Calculated longitudinal speeds of sound for crystals that contain aluminium

For 6 crystals that contain aluminium, the longitudinal speeds of sound were calculated with SevenNet-0 using SevenNet 0.13.0, and the table gives the results. The mean atomic mass is not a calculated result but follows from the formula.

| crystal | mean atomic mass (u) | longitudinal speed of sound (km/s) |
|---|---|---|
| Na2LiAlF6 (Fm-3m) | 19.39 | 5.77 |
| ZnAl2O4 (spinel) | 26.19 | 8.28 |
| LaLu5Al2O12 (Cm) | 62.99 | 5.20 |
| Al3GaCd4As4S4 (R3m) | 64.26 | 4.26 |
| AlGa2InSb4 (Pmm2) | 96.04 | 3.48 |
| Al2In4Sb5P (P3m1) | 96.08 | 3.46 |

At 8.28 km/s, the longitudinal speed of sound of ZnAl2O4 is the highest in the set, and at 3.46 km/s, that of Al2In4Sb5P is the lowest. In most pairs, the crystal with the higher mean atomic mass has the lower longitudinal speed of sound. The tendency fails for ZnAl2O4 and Na2LiAlF6. Although ZnAl2O4 has the higher mean atomic mass, 26.19 u against 19.39 u, its longitudinal speed of sound of 8.28 km/s is higher than the 5.77 km/s of Na2LiAlF6.